Calculated bulk modulus, shear modulus and longitudinal speed of sound for 9 crystals that contain aluminium. Method: SevenNet-l3i5. Code: SevenNet. Mean atomic mass here is a formula value, not an output of the runs.

| crystal | structure | bulk modulus (GPa) | shear modulus (GPa) | longitudinal speed of sound (km/s) | mean atomic mass (u) |
|---|---|---|---|---|---|
| AlGa2InSb2As2 | Cm | 48 | 21.36 | 3.9 | 84 |
| Hf3Nb3Al2C4 | P3m1 | 175 | 83.56 | 5.7 | 76 |
| Y6Al2O | Fm-3m | 57 | 19.57 | 4.3 | 67 |
| Al2SbAs | R3m | 56 | 22.86 | 4.7 | 63 |
| Al2Mo4CN | P-3m1 | 178 | 57.37 | 5.9 | 58 |
| Na2AlIn | F-43m | 29 | 8.40 | 3.5 | 47 |
| Al4As3P | Cm | 71 | 32.98 | 5.9 | 45 |
| ScAlGaInO6 | R3 | 184 | 82.18 | 7.4 | 35 |
| ScAl2GaO6 | Cm | 149 | 42.60 | 6.9 | 26 |

Hf3Nb3Al2C4 has the highest shear modulus in the table, 83.56 GPa. Na2AlIn has the lowest, 8.40 GPa. Sorting by bulk modulus roughly sorts by shear modulus too. A higher bulk modulus mostly goes with a higher shear modulus. Compare Y6Al2O and AlGa2InSb2As2. Y6Al2O has the higher bulk modulus, 57 GPa against 48 GPa. But its shear modulus is lower, 19.57 GPa against 21.36 GPa.